**Estimated Vickers hardness, longitudinal speed of sound and mean nearest-neighbour distance of crystals of space group P3m1**

Calculations with GFN1-xTB in tblite were carried out for 13 crystals of space group P3m1, and the resulting estimated Vickers hardness, longitudinal speed of sound and mean nearest-neighbour distance are collected in the table.

| crystal | estimated Vickers hardness (GPa) | longitudinal speed of sound (km/s) | mean nearest-neighbour distance (Å) |
|---|---|---|---|
| Si4SnC5 | 18.33 | 9.334 | 1.9336 |
| Si5Ge5Sn2 | 3.98 | 4.965 | 2.4711 |
| Ge5Sn7 | 1.98 | 3.651 | 2.6153 |
| Al4As3P | 4.54 | 5.553 | 2.3982 |
| Al5GaAs3P3 | 4.98 | 5.783 | 2.3952 |
| Si4GeSn | 4.78 | 5.699 | 2.4445 |
| AlGa5As6 | 4.01 | 4.123 | 2.4774 |
| AlGaIn2P4 | 4.53 | 5.311 | 2.4723 |
| Ga2InP3 | 5.26 | 5.356 | 2.4433 |
| Ge3C | 4.76 | 5.158 | 2.1820 |
| Al5InP6 | 4.75 | 6.431 | 2.4130 |
| Al2AsP | 4.98 | 6.027 | 2.3879 |
| AlIn5P6 | 3.95 | 4.922 | 2.5324 |

The lowest longitudinal speed of sound is obtained for Ge5Sn7 (3.651 km/s) and the highest longitudinal speed of sound for Si4SnC5 (9.334 km/s). Where a crystal has a higher estimated Vickers hardness than another, its longitudinal speed of sound is in most cases higher as well. An exception is found for Ga2InP3 and Al5InP6: Ga2InP3 has the higher estimated Vickers hardness of the two (5.26 GPa against 4.75 GPa), yet its longitudinal speed of sound is lower (5.356 km/s against 6.431 km/s). Averaged over the 3 crystals that contain silicon, the longitudinal speed of sound comes to 6.666 km/s, while the other crystals give a mean of 5.232 km/s.